### Calculated elastic constant C33, mean nearest-neighbour distance and lattice parameter c: crystals of space group P4/nmm that contain fluorine

This table gives calculated values of the elastic constant C33, mean nearest-neighbour distance and lattice parameter c for 9 crystals of space group P4/nmm that contain fluorine. All values come from PET-OMAD-S calculations run in UPET 0.3.1.

| crystal | C33 (GPa) | mean nearest-neighbour distance (Å) | c (Å) |
|---|---|---|---|
| SrClF | 73.5 | 2.666 | 6.911 |
| BaClF | 63.1 | 2.813 | 7.185 |
| PbClF | 66.3 | 2.704 | 7.190 |
| SrBrF | 45.7 | 2.724 | 7.328 |
| BaIF | 29.3 | 2.965 | 7.904 |
| CaZnAsF | 86.6 | 2.441 | 8.682 |
| SrZnSbF | 48.3 | 2.604 | 9.298 |
| BaZnAsF | 68.1 | 2.593 | 9.441 |
| CaAgTeF | 71.4 | 2.627 | 9.518 |

Of all crystals in the table, BaIF has the largest mean nearest-neighbour distance (2.965 Å), and CaZnAsF has the smallest mean nearest-neighbour distance (2.441 Å). As a tendency, a crystal with a higher elastic constant C33 has a smaller mean nearest-neighbour distance. SrClF and SrZnSbF go against this tendency. The elastic constant C33 is 73.5 GPa for SrClF and 48.3 GPa for SrZnSbF, so it is higher for SrClF, but the mean nearest-neighbour distance of SrClF is larger: 2.666 Å compared with 2.604 Å.